The change in volume per atom and distance to the site's neighbours of 14 point defects in crystals that contain gallium were calculated with VASP at the r2SCAN level and are collected in the table.

| crystal | crystal structure | defect | change in volume (%) | mean distance to neighbours (Å) |
|---|---|---|---|---|
| GaIn3As4 | R3m | 8.33% Zn | −1.76 | 2.4704 |
| Al3Ga2P5 | R3m | 16.7% Si | −0.71 | 2.2782 |
| AlGa4AsP4 | R3m | Si-doped, cell of 30 atoms | −0.71 | 2.2802 |
| Ga2In3Sb5 | Cm | Zn-doped, cell of 30 atoms | −0.36 | 2.6493 |
| Ga3SbAs2 | P3m1 | Sn-doped, cell of 36 atoms | −0.31 | 2.5768 |
| GaB2As3 | P3m1 | C-doped, cell of 24 atoms | −0.17 | 2.1491 |
| AlGaBiAs | I2_12_12_1 | 12.5% Si, +2% biaxial strain in the (001) plane | −0.16 | 2.5840 |
| LaGa2Pt3 | P6/mmm | 16.7% Al | −0.14 | 2.5530 |
| Sc2GaIn2N5 | R3m | 6.67% C | 0.85 | 2.2843 |
| GaSb | wurtzite | 12.5% Ge | 1.24 | 2.7217 |
| AlGa2In5Sb8 | Amm2 | 20% Sn | 1.73 | 2.8780 |
| Li2GaAu | F-43m | Cd-doped, cell of 32 atoms | 1.80 | 2.7855 |
| Ga2O3 | R-3c | 16.7% N | 2.17 | 2.0498 |
| Al5GaN6 | P3m1 | 16.7% C | 2.54 | 1.9903 |

Knowing the change in volume per atom of a crystal here says little about its distance to the site's neighbours. The largest distance to the site's neighbours belongs to AlGa2In5Sb8 with 20% Sn (2.8780 Å), the smallest distance to the site's neighbours to Al5GaN6 with 16.7% C (1.9903 Å).